### Table of computed band gap, volume per atom and effective hole mass for crystals of four elements

For 9 crystals of four elements, the band gap, volume per atom and effective hole mass given here were obtained from calculations with r2SCAN+D3(BJ), performed in the unnamed plane-wave code.

```
crystal,structure,band gap (eV),volume per atom (Å³),hole mass (mₑ)
Al2GaB3N6,P-6m2,1.25,12.48,0.53
LiIn2AgTe4,I-4,1.32,32.98,0.30
SiGeSn2O8,P2/m,2.43,10.19,1.40
H4CSN2,P2_1/c,4.69,11.48,3.34
Y2Bi2Te3S3,Pm,0.88,30.13,0.54
ZnGa2SiO6,I4/m,1.45,10.12,1.74
Bi3SbTe2Se4,Cm,0.52,30.44,0.32
Al2CuAgS4,I-42m,1.89,19.39,0.70
In4TeSeS2,Cm,1.01,29.91,0.31
```

The table shows a tendency for the effective hole mass to decrease as the volume per atom increases, such that crystals with a larger volume per atom mostly have a smaller effective hole mass. H4CSN2 and SiGeSn2O8 do not follow the tendency. The volume per atom is 11.48 Å³ for H4CSN2 and 10.19 Å³ for SiGeSn2O8, so larger for H4CSN2, while the effective hole mass of H4CSN2 (3.34 mₑ) is larger than that of SiGeSn2O8 (1.40 mₑ).